For 15 crystals of space group C2/m that contain oxygen, the bulk modulus, mean nearest-neighbour distance and shear modulus were calculated with SevenNet 0.13.0 at the SevenNet-0+D3(BJ) level and are given in the table. The mean atomic mass is not a result of the calculations. It follows directly from the chemical formula.

| crystal | bulk modulus (GPa) | mean nearest-neighbour distance (Å) | shear modulus (GPa) | mean atomic mass (u) |
|---|---|---|---|---|
| MgCdH4O4 | 54.20 | 1.2187 | 24.88 | 20 |
| Sc2SiGeO7 | 142.54 | 1.7613 | 56.30 | 28 |
| ScAlO3 | 149.68 | 1.8330 | 69.81 | 24 |
| LuAl2GaO6 | 151.84 | 1.8496 | 76.31 | 39 |
| Ga2O3 | 158.85 | 1.8779 | 64.29 | 37 |
| ScAl2Cu3O6 | 148.80 | 1.8852 | 59.23 | 32 |
| HfSiSn2O8 | 207.90 | 1.9124 | 98.22 | 48 |
| Zn2GeSnO6 | 118.72 | 1.9304 | 62.75 | 42 |
| Y2Cu3BiO6 | 114.90 | 1.9448 | 19.95 | 56 |
| La2YCu3O6 | 106.69 | 1.9550 | 22.04 | 54 |
| HfNbO4 | 174.68 | 1.9770 | 39.94 | 56 |
| ScInO3 | 136.90 | 2.0590 | 35.17 | 42 |
| Sr2ZnTeO6 | 121.74 | 2.0723 | 36.07 | 46 |
| HfSnPb2O6 | 160.67 | 2.1799 | 69.10 | 81 |
| Sr3Ca2O5 | 89.13 | 2.4458 | 58.01 | 42 |

Crystals with a higher shear modulus mostly also have a higher bulk modulus. This does not hold for ScAlO3 and HfNbO4: ScAlO3 has the higher shear modulus of the two, 69.81 GPa compared with 39.94 GPa, while its bulk modulus of 149.68 GPa is lower than the 174.68 GPa of HfNbO4. Of all crystals in the table, HfSiSn2O8 has the highest bulk modulus, at 207.90 GPa. MgCdH4O4 has the lowest, at 54.20 GPa.